# Crystals of space group P4/mmm: Fermi velocity and density of states near the Fermi level

For 6 crystals of space group P4/mmm, we calculate the Fermi velocity and density of states near the Fermi level with RPBE, running the calculations in VASP, and collect the results in the table below. The atomic positions and cell shapes are relaxed beforehand with PBE.

```json
[
  {"crystal": "NiRu", "mean Fermi velocity (×10⁵ m/s)": 3.547, "DOS within 0.2 eV of the Fermi level (states/eV per atom)": 1.4},
  {"crystal": "Zn2CoMo", "mean Fermi velocity (×10⁵ m/s)": 2.664, "DOS within 0.2 eV of the Fermi level (states/eV per atom)": 1.0},
  {"crystal": "Hf2CuPt", "mean Fermi velocity (×10⁵ m/s)": 3.522, "DOS within 0.2 eV of the Fermi level (states/eV per atom)": 0.8},
  {"crystal": "ZrTiN2", "mean Fermi velocity (×10⁵ m/s)": 6.992, "DOS within 0.2 eV of the Fermi level (states/eV per atom)": 0.4},
  {"crystal": "Zr2CN", "mean Fermi velocity (×10⁵ m/s)": 7.919, "DOS within 0.2 eV of the Fermi level (states/eV per atom)": 0.3},
  {"crystal": "ZrHfCN", "mean Fermi velocity (×10⁵ m/s)": 8.490, "DOS within 0.2 eV of the Fermi level (states/eV per atom)": 0.2}
]
```

Where the density of states near the Fermi level is higher, the Fermi velocity tends to be lower. The trend does not hold for NiRu and Zn2CoMo. The density of states near the Fermi level of NiRu (1.4 states/eV per atom) exceeds that of Zn2CoMo (1.0 states/eV per atom), while the Fermi velocity of NiRu (3.547 ×10⁵ m/s) is higher than the 2.664 ×10⁵ m/s of Zn2CoMo. The density of states near the Fermi level ranges from 0.2 states/eV per atom for ZrHfCN up to 1.4 states/eV per atom for NiRu.